The values in the table were not taken from experiment but calculated with PBE+D3(BJ) in VASP 6.6.1: they gave the ionisation energy, band gap and electron affinity of 11 films that contain aluminium. Before these calculations, the crystal structures had been relaxed with PBE.

| crystal | crystal structure | film | ionisation energy (eV) | band gap (eV) | electron affinity (eV) |
|---|---|---|---|---|---|
| Al3Ga2As3P2(100) | Imm2 | 6.0 Å | 5.4 | 0.4 | 4.940 |
| AlBAs2(11-20) | R3m | 9.3 Å | 4.9 | 0.4 | 4.488 |
| Al2AsP(11-20) | P3m1 | 5.9 Å | 5.6 | 1.1 | 4.457 |
| InAlN2(100) | Pna2_1 | 14.4 Å | 5.2 | 0.9 | 4.310 |
| AlCuH4(100) | Cmmm | 5.9 Å | 4.7 | 0.6 | 4.096 |
| GaAlAs2(11-20) | R3m | 8.1 Å | 5.2 | 1.1 | 4.052 |
| Al2InP3(100) | Cmc2_1 | 12.0 Å | 5.7 | 1.8 | 3.934 |
| AlN(110) | zinc blende | 4.7 Å | 5.2 | 1.6 | 3.602 |
| CaAl2SiPb(11-20) | P3m1 | 8.7 Å | 3.7 | 0.2 | 3.497 |
| LiAlO2(001) | P4_12_12 | 4.7 Å | 6.1 | 3.5 | 2.561 |
| Al2O3(0001) | R-3c | 6.6 Å | 6.9 | 4.9 | 2.070 |

At one end of the range stood Al2O3(0001), with an ionisation energy of 6.9 eV, the highest ionisation energy in the table. At the other end stood CaAl2SiPb(11-20), with 3.7 eV. When the crystals were compared by ionisation energy and by band gap, a higher ionisation energy was mostly matched by a larger band gap. One exception was Al3Ga2As3P2(100). Its ionisation energy of 5.4 eV was higher than the 5.2 eV of InAlN2(100), but its band gap of 0.4 eV was smaller than the 0.9 eV of InAlN2(100).